The table below contains 13 films that contain germanium, together with their surface energy, minimum direct gap, ionisation energy and electron affinity as calculated in VASP with PBEsol.

| crystal | crystal structure | film | surface energy (J/m²) | minimum direct gap (eV) | ionisation energy (eV) | electron affinity (eV) |
|---|---|---|---|---|---|---|
| Ge2SnSe3(11-20) | P3m1 | 4.0 Å | 0.3 | 1.27 | 4.83 | 3.86 |
| SiGeN2O(001) | P2_1 | 14.4 Å | 1.6 | 3.01 | 6.54 | 3.78 |
| K3AuGe4(100) | Pmmn | 6.6 Å | 0.3 | 0.87 | 2.87 | 2.07 |
| Ge2TeS(010) | Cm | 6.0 Å | 0.4 | 0.69 | 4.81 | 4.22 |
| TiGeO4(010) | Cmmm | 16.1 Å | 1.0 | 1.05 | 7.64 | 6.60 |
| GeO2(0001) | P3_121 | 5.7 Å | 1.7 | 2.12 | 8.15 | 6.06 |
| MgGeAs2(110) | I-42d | 8.4 Å | 0.6 | 0.86 | 5.19 | 4.37 |
| Si2GeN4(010) | P2_1/m | 6.0 Å | 2.5 | 1.67 | 6.23 | 4.56 |
| BeGeAsP(11-20) | R3m | 3.8 Å | 0.7 | 1.42 | 5.55 | 4.45 |
| HgGeSe2(100) | Pmn2_1 | 9.8 Å | 0.4 | 0.55 | 5.24 | 5.00 |
| GeSe2(110) | I-42d | 8.2 Å | 0.5 | 1.49 | 6.03 | 4.58 |
| GeSnO4(010) | Cmmm | 16.4 Å | 1.2 | 0.92 | 7.33 | 6.48 |
| ZnGeO3(11-20) | R-3 | 7.5 Å | 1.2 | 1.96 | 7.24 | 5.27 |

The minimum direct gap ranges from 0.55 eV for HgGeSe2(100) to 3.01 eV for SiGeN2O(001). In most cases, the crystals with a larger minimum direct gap are also those with a higher surface energy.

One exception concerns Ge2SnSe3(11-20) and MgGeAs2(110). The minimum direct gap is larger for Ge2SnSe3(11-20) (1.27 eV) than for MgGeAs2(110) (0.86 eV), while the surface energy of Ge2SnSe3(11-20), at 0.3 J/m², is lower than that of MgGeAs2(110), at 0.6 J/m². A further exception is GeSe2(110). Its minimum direct gap of 1.49 eV is larger than the 0.92 eV of GeSnO4(010), yet its surface energy, 0.5 J/m², is lower than that of GeSnO4(010) (1.2 J/m²). Separating the 5 crystals that contain oxygen from the rest gives a mean minimum direct gap of 1.81 eV for the former and 1.10 eV for the latter.